Calculated lattice parameter a, minimum optical phonon frequency and formation energy for 16 crystals of space group Pm-3 are given in the table. The calculations used PET-MAD-S 1.6 as implemented in UPET 0.3.1.

```
crystal   a (Å)  min. optical phonon at Γ (cm⁻¹)  formation energy (eV/atom)
AlMo6Ge  4.9465                              142                     -0.2082
AlGaMo6  4.9488                              141                     -0.2185
AlMo6Sn  5.0287                              135                     -0.1014
Al7Mo    5.0077                              131                     -0.1262
Ti6AuIr  5.0551                              111                     -0.5194
Nb7Mo    5.2378                              110                      0.0272
IrMo7    4.9914                              109                      0.0009
Nb6AlAs  5.1677                              107                     -0.3561
Ti7Ir    5.0841                              105                     -0.2519
IrW7     5.0231                              102                     -0.0090
Nb6BiSb  5.3242                               89                     -0.2020
Nb6AlPb  5.2838                               89                     -0.1086
Ta7Ir    5.1887                               89                     -0.2407
Nb6AlIn  5.2590                               86                     -0.1395
Lu6AuHg  5.8086                               22                     -0.2380
Lu6InAu  5.8285                               14                     -0.2672
```

As a rule, though not without exceptions, a larger lattice parameter a goes together with a lower minimum optical phonon frequency in this table. Compare Nb7Mo with IrW7. The lattice parameter a is 5.2378 Å for Nb7Mo and 5.0231 Å for IrW7, so it is larger for Nb7Mo, yet the minimum optical phonon frequency of Nb7Mo, 110 cm⁻¹, is higher than the 102 cm⁻¹ of IrW7.

Averaged over the 3 crystals that contain gold, the minimum optical phonon frequency is 49 cm⁻¹. For the rest of the table the mean is 110 cm⁻¹. The minimum optical phonon frequency ranges from 14 cm⁻¹ for Lu6InAu to 142 cm⁻¹ for AlMo6Ge.